The table lists the electron affinity, ionisation energy and band gap of 10 films with (11-20) faces, calculated with PBE+D3(BJ) in GPAW 26.7.0. The crystal structures were relaxed beforehand with PBE.

```
crystal            crystal structure                    film  electron affinity (eV)  ionisation energy (eV)  band gap (eV)
MgSnAs2(11-20)                     –  9 Å, As at the surface                    4.52                    5.08            0.6
HgCdSe2(11-20)                  P3m1                   6.6 Å                    4.36                    5.71            1.3
Ga2PN(11-20)                     R3m                   7.1 Å                    4.35                    5.33            1.0
CdSnTe3(11-20)                   R3m                   8.8 Å                    4.05                    4.80            0.8
GaInSbP(11-20)                   R3m                   8.6 Å                    3.95                    4.82            0.9
GaInAsN(11-20)                   R3m                   3.7 Å                    3.66                    5.05            1.4
AlGa2SbAs2(11-20)               P3m1                   4.2 Å                    3.54                    5.06            1.5
Sr2AgAuBi2(11-20)              P-6m2                   4.9 Å                    3.20                    3.83            0.6
CuCl(11-20)                 wurtzite                   7.7 Å                    3.05                    4.35            1.3
AlBN2(11-20)                       –   7 Å, N at the surface                    2.51                    4.96            2.5
```

The electron affinity mostly rises with the ionisation energy: a higher ionisation energy tends to come with a larger electron affinity. AlGa2SbAs2(11-20) goes against this: its ionisation energy is higher than that of CdSnTe3(11-20) (5.06 eV against 4.80 eV), yet its electron affinity is smaller (3.54 eV against 4.05 eV). The ionisation energy hardly separates MgSnAs2(11-20) (5.08 eV) from AlGa2SbAs2(11-20) (5.06 eV), but the electron affinity does: 4.52 eV against 3.54 eV. The ionisation energy ranges from 3.83 eV for Sr2AgAuBi2(11-20) to 5.71 eV for HgCdSe2(11-20).